Computed elastic constant C11, minimum optical phonon frequency, elastic constant C12 and lattice parameter a, crystals of the Cu3Au type

MACE was used with MACE-MPA-0 to calculate the elastic constant C11, minimum optical phonon frequency, elastic constant C12 and lattice parameter a of the 14 crystals of the Cu3Au type tabulated below.

| crystal | C11 (GPa) | min. optical phonon at Γ (cm⁻¹) | C12 (GPa) | a (Å) |
|---|---|---|---|---|
| NaSn3 | 56 | 46.76 | 35 | 4.7370 |
| TaHg3 | 143 | 61.90 | 99 | 4.3254 |
| LaBi3 | 54 | 64.04 | 52 | 5.0150 |
| LuGa3 | 119 | 82.43 | 48 | 4.2088 |
| LuIn3 | 84 | 82.52 | 41 | 4.5978 |
| NbPt3 | 322 | 87.18 | 187 | 3.9984 |
| AgPt3 | 236 | 101.14 | 162 | 3.9905 |
| ScPt3 | 271 | 109.88 | 154 | 4.0208 |
| TaFe3 | 127 | 117.12 | 170 | 3.6941 |
| Cu3Ag | 147 | 117.33 | 103 | 3.7870 |
| VPd3 | 262 | 119.68 | 135 | 3.9114 |
| Cu3Pd | 182 | 138.15 | 122 | 3.7245 |
| FeCu3 | 162 | 150.92 | 119 | 3.6561 |
| LuAl3 | 146 | 168.48 | 47 | 4.1962 |

Crystals with a higher elastic constant C12 generally also have a higher elastic constant C11, although the pattern is not without exceptions. The trend does not hold for TaFe3 and Cu3Pd. Although TaFe3 has the higher elastic constant C12 of the two (170 GPa versus 122 GPa), its elastic constant C11 of 127 GPa is lower than that of Cu3Pd (182 GPa). LaBi3 is a further exception: its elastic constant C12 of 52 GPa is higher than the 41 GPa of LuIn3, yet its elastic constant C11 of 54 GPa is lower than that of LuIn3 (84 GPa). The mean elastic constant C11 is 276 GPa for the 3 crystals that contain platinum and 135 GPa for those that do not.